We take 18 crystals that contain arsenic and compare their shear modulus and effective hole mass, calculated with r2SCAN using VASP.

| crystal | structure | shear modulus (GPa) | hole mass (mₑ) |
|---|---|---|---|
| AlGaIn2Sb2As2 | Pmm2 | 31 | 0.1 |
| Cd2SiGeAs4 | I-4 | 33 | 0.1 |
| Ga3SbAsP | Cm | 45 | 0.1 |
| Ga5InAs6 | P3m1 | 43 | 0.1 |
| In4AsP3 | I-42m | 33 | 0.1 |
| Al3GaSb2As2 | Cmm2 | 38 | 0.2 |
| AlInAs2 | P3m1 | 35 | 0.2 |
| GaAlAs2 | Pmn2_1 | 46 | 0.2 |
| Al2InAs3 | P3m1 | 39 | 0.2 |
| BAs | zinc blende | 137 | 0.2 |
| AlB2As3 | Imm2 | 85 | 0.2 |
| Al3GaSbAs3 | Pm | 41 | 0.2 |
| Al3GaSbAs2P | Pm | 43 | 0.3 |
| Al4SbAs2P | P3m1 | 41 | 0.3 |
| Al2BAsP2 | I-4m2 | 61 | 0.3 |
| AlBAsN | P3m1 | 114 | 0.3 |
| Al4Cu2AsPSe4 | C222 | 36 | 0.5 |
| Mg4AsBr4Cl | P-6 | 11 | 2.1 |

The shear modulus spans from Mg4AsBr4Cl, at 11 GPa, to BAs, at 137 GPa. There is no clear pattern between effective hole mass and shear modulus across these crystals. Split the table: the 4 crystals that contain boron average 99 GPa in shear modulus, the remaining ones 37 GPa.